Distance to the site's neighbours and maximum atomic spin moment of point defects in crystals that contain oxygen

Each row of the table belongs to one of 13 point defects in crystals that contain oxygen and gives distance to the site's neighbours and maximum atomic spin moment, calculated with PBEsol in the unnamed code.

| crystal | crystal structure | defect | mean distance to neighbours (Å) | max. spin moment of an atom (μB) |
|---|---|---|---|---|
| Al2NiO4 | spinel | Li-doped, cell of 28 atoms | 1.941 | 1.679 |
| Ba2LaRuO6 | R-3 | S-doped, cell of 30 atoms | 2.326 | 1.657 |
| NbV3O8 | C2/m | Ru-doped, cell of 48 atoms | 1.995 | 1.012 |
| WO3 | P6/mmm | 16.7% Mn | 1.831 | 0.965 |
| MgVO3 | Cmcm | S-doped, cell of 40 atoms | 2.050 | 0.903 |
| Ba2SnO4 | I4/mmm | V-doped, cell of 35 atoms | 1.961 | 0.799 |
| Ca2GeO4 | P2_1/c | N-doped, cell of 28 atoms | 1.822 | 0.541 |
| YNbO4 | C2/c | 12.5% N | 1.972 | 0.505 |
| SiO2 | I-42d | 12.5% Li | 1.849 | 0.498 |
| SrSnO3 | Imma | 16.7% P | 2.499 | 0.492 |
| Ta3NbO10 | Amm2 | As-doped, cell of 28 atoms | 2.611 | 0.361 |
| BaNiO2 | Cmcm | 6.25% Al | 1.854 | 0.334 |
| Sc2AlInO6 | R3 | Pb-doped, cell of 40 atoms | 2.290 | 0.133 |

The maximum atomic spin moment does not follow the distance to the site's neighbours in any clear way across these crystals.